Below are 10 crystals that contain palladium. For each, density of states near the Fermi level, formation energy and volume per atom were calculated with MS2, using VASP.

| crystal | structure | DOS within 0.2 eV of the Fermi level (states/eV per atom) | formation energy (eV/atom) | volume per atom (Å³) |
|---|---|---|---|---|
| FePd | P4/mmm | 0.6 | -0.089 | 13.4 |
| Ta3Pd | Pm-3n | 1.0 | -0.168 | 16.9 |
| PdIrGe | P-62m | 0.7 | -0.290 | 14.8 |
| ThPd2H2 | P6/mmm | 0.4 | -0.492 | 13.3 |
| InPd6Sn | Fm-3m | 0.6 | -0.528 | 15.7 |
| PdPtGe | P-62m | 0.2 | -0.547 | 15.0 |
| SrGa2Pd2 | I4/mmm | 0.5 | -0.697 | 20.0 |
| SrPd2Ge2 | I4/mmm | 0.5 | -0.735 | 19.7 |
| SrPd2As2 | I4/mmm | 0.4 | -0.796 | 19.6 |
| SrPd2Sb2 | I4/mmm | 0.4 | -0.801 | 23.3 |

SrPd2Sb2 has the largest volume per atom in the table, 23.3 Å³. The smallest volume per atom belongs to ThPd2H2, with 13.3 Å³. Sorted by formation energy, the crystals show a mostly falling volume per atom. A crystal with a higher formation energy usually has a smaller volume per atom. Ta3Pd does not follow this. Its formation energy is higher than that of ThPd2H2, -0.168 eV/atom against -0.492 eV/atom. Yet its volume per atom is larger: 16.9 Å³ against 13.3 Å³.